For 9 crystals of space group I-4m2, the volume per atom, density and band gap given here were calculated with PBEsol+D3, using SIESTA 5.4.2.

<table>
<tr><th>crystal</th><th>volume per atom (Å³)</th><th>density (g/cm³)</th><th>band gap (eV)</th></tr>
<tr><td>Ga3AsP2</td><td>20.984</td><td>4.56</td><td>1.4</td></tr>
<tr><td>Ga3In2P5</td><td>22.163</td><td>4.45</td><td>1.2</td></tr>
<tr><td>GaIn2P3</td><td>23.520</td><td>4.62</td><td>0.9</td></tr>
<tr><td>Ga3In2N5</td><td>12.939</td><td>6.53</td><td>0.6</td></tr>
<tr><td>Ga3SbP2</td><td>22.730</td><td>4.78</td><td>0.5</td></tr>
<tr><td>In3AsP2</td><td>26.302</td><td>5.06</td><td>0.4</td></tr>
<tr><td>Ga3P2N</td><td>16.894</td><td>4.67</td><td>0.2</td></tr>
<tr><td>GaIn2Sb3</td><td>32.486</td><td>5.66</td><td>0.0</td></tr>
<tr><td>GaIn2As3</td><td>26.388</td><td>5.50</td><td>0.0</td></tr>
</table>

The density and the band gap tend to move in opposite directions: where the density is higher, the band gap is mostly smaller. An exception is Ga3In2N5 compared with Ga3P2N: its density is higher, 6.53 g/cm³ against 4.67 g/cm³, yet its band gap, 0.6 eV, is larger than the 0.2 eV of Ga3P2N. GaIn2P3 and Ga3P2N have nearly the same density, 4.62 g/cm³ and 4.67 g/cm³, yet differ clearly in band gap, with 0.9 eV against 0.2 eV. Going down the group in the series GaIn2P3 4.62 g/cm³, GaIn2As3 5.50 g/cm³, GaIn2Sb3 5.66 g/cm³, the density rises at each step.

Band gaps calculated with PBEsol+D3 are usually smaller than measured ones.